### Work function and density of states near the Fermi level of films with (110) faces

Values: work function and density of states near the Fermi level of 8 films with (110) faces, obtained from PW91 calculations run in GPAW. The geometries come from an earlier relaxation with LDA.

```
crystal        crystal structure                    film  work function (eV)  DOS within 0.2 eV of the Fermi level (states/eV per atom)
TiAlRu2(110)                   –  8 Å, Ti at the surface                 4.8                                                       0.80
AlRu(110)                      –  8 Å, Al at the surface                 4.7                                                       0.86
AlGaRu2(110)                   –  8 Å, Ga at the surface                 4.7                                                       0.92
InCoCuAu(110)              F-43m                   4.3 Å                 4.5                                                       1.13
InIrBi(110)         half-Heusler                  11.4 Å                 4.4                                                       0.54
ZrAlRu2(110)                   –  8 Å, Zr at the surface                 4.4                                                       0.73
WMoSi4(110)               P4/mmm                   9.0 Å                 4.3                                                       0.42
TaC(110)             zinc blende                   8.4 Å                 4.2                                                       0.33
```

The density of states near the Fermi level is highest for InCoCuAu(110), at 1.13 states/eV per atom, and lowest for TaC(110), at 0.33 states/eV per atom. In most pairs of crystals, the one with the larger work function also has the higher density of states near the Fermi level. The trend fails for TiAlRu2(110) against InCoCuAu(110). With the larger work function (4.8 eV against 4.5 eV), TiAlRu2(110) has the lower density of states near the Fermi level (0.80 states/eV per atom against 1.13 states/eV per atom).